8 films with (001) faces that contain molybdenum are listed below with their work function and density of states near the Fermi level. All values were calculated with r2SCAN+rVV10 in VASP 6.6.1. Geometries come from an earlier relaxation with PBEsol.

| crystal | crystal structure | film | work function (eV) | DOS within 0.2 eV of the Fermi level (states/eV per atom) |
|---|---|---|---|---|
| AlMoB(001) | Cmcm | 7.7 Å | 4.505 | 0.46 |
| Ag2Pt4Mo3(001) | – | 12 Å, Ag at the surface | 4.686 | 0.69 |
| Ta2MoSi6(001) | C222 | 6.5 Å | 4.058 | 0.77 |
| PtMo(001) | Pmma | 9.8 Å | 5.240 | 0.87 |
| Pd2Pt4Mo3(001) | – | 12 Å, Pd at the surface | 5.203 | 0.89 |
| Ni2Pt4Mo3(001) | – | 12 Å, Ni at the surface | 5.215 | 1.00 |
| TaW2Mo(001) | C2/c | 4.5 Å | 4.696 | 1.10 |
| Pt2Mo(001) | Immm | 4.1 Å | 5.766 | 1.84 |

Ta2MoSi6(001) sits at the bottom in work function with 4.058 eV. Pt2Mo(001) sits at the top with 5.766 eV. In most cases, the work function is larger where the density of states near the Fermi level is higher. TaW2Mo(001) has a higher density of states near the Fermi level than PtMo(001) (1.10 states/eV per atom against 0.87 states/eV per atom). Its work function is nevertheless smaller: 4.696 eV against 5.240 eV. The mean work function is 5.222 eV among the 5 crystals that contain platinum and 4.420 eV among the others.